Calculated band gap, ionisation energy and surface energy of films with (110) faces

The table below lists the band gap, ionisation energy and surface energy of 8 films with (110) faces, calculated with PBEsol in the unnamed plane-wave code.

```
crystal         crystal structure    film  band gap (eV)  ionisation energy (eV)  surface energy (J/m²)
Sc4InN5(110)                 C2/m  12.1 Å            0.9                    3.96                    2.6
CdS(110)              zinc blende  14.4 Å            1.4                    5.97                    0.4
CuI(110)              zinc blende  14.8 Å            1.5                    4.62                    0.2
Cs2PtH3F3(110)               Fmm2   6.2 Å            2.7                    5.44                    0.1
CdF2(110)                fluorite  21.0 Å            2.8                    7.37                    0.6
TaGaO4(110)              I4_1/amd   9.1 Å            3.4                    7.62                    1.0
Cs3AlF6(110)                Fm-3m   9.8 Å            5.1                    6.71                    0.3
SrF2(110)                fluorite   6.1 Å            5.4                    6.29                    0.6
```

The ionisation energy tends to be higher where the band gap is larger, although the trend is not strict. An exception is SrF2(110): its band gap (5.4 eV) is larger than that of CdF2(110) (2.8 eV), yet its ionisation energy (6.29 eV) is lower than that of CdF2(110) (7.37 eV). Among the crystals considered, TaGaO4(110) has the highest ionisation energy (7.62 eV) and Sc4InN5(110) the lowest (3.96 eV).